The table below lists the minimum optical phonon frequency, elastic constant C13 and elastic constant C11 of 11 crystals that contain silicon, all calculated with PET-OMat-S in UPET.

```
crystal      structure  min. optical phonon at Γ (cm⁻¹)  C13 (GPa)  C11 (GPa)
Si9Ge              R3m                             71.3         36     170.71
CdCuAgSiSe4        I-4                             36.1         45      72.03
ZnSiN2             R3m                            175.5         77     303.76
CoMoSi4           R-3m                            144.9        104     231.03
HfTiCoSi2        I-4m2                            107.6        123     198.47
CoPtSi4         P4/mmm                            120.5        130     234.87
HfV2SiO8           I-4                            125.7        131     359.36
NbSi4C5          I-4m2                            121.6        132     404.72
TiNi6Si4         P-6m2                            130.5        145     267.35
Mn4Co2SiGe       P-4m2                            148.8        155     353.61
PdIrSi           P-62m                             52.0        163     285.12
```

No crystal here has an elastic constant C11 above that of NbSi4C5, 404.72 GPa, and none falls below that of CdCuAgSiSe4, 72.03 GPa. Where the elastic constant C13 is higher, the elastic constant C11 tends to be higher too. The trend does not hold for CoPtSi4 and ZnSiN2. The elastic constant C13 of CoPtSi4 (130 GPa) exceeds that of ZnSiN2 (77 GPa), while the elastic constant C11 of CoPtSi4 (234.87 GPa) is lower than the 303.76 GPa of ZnSiN2. Another exception involves PdIrSi and HfV2SiO8. The elastic constant C13 of PdIrSi is higher, at 163 GPa compared with 131 GPa, but its elastic constant C11 is lower: 285.12 GPa versus 359.36 GPa. With an elastic constant C13 of 130 GPa against 132 GPa, CoPtSi4 and NbSi4C5 look alike, yet their elastic constants C11 differ clearly: 234.87 GPa for CoPtSi4, 404.72 GPa for NbSi4C5.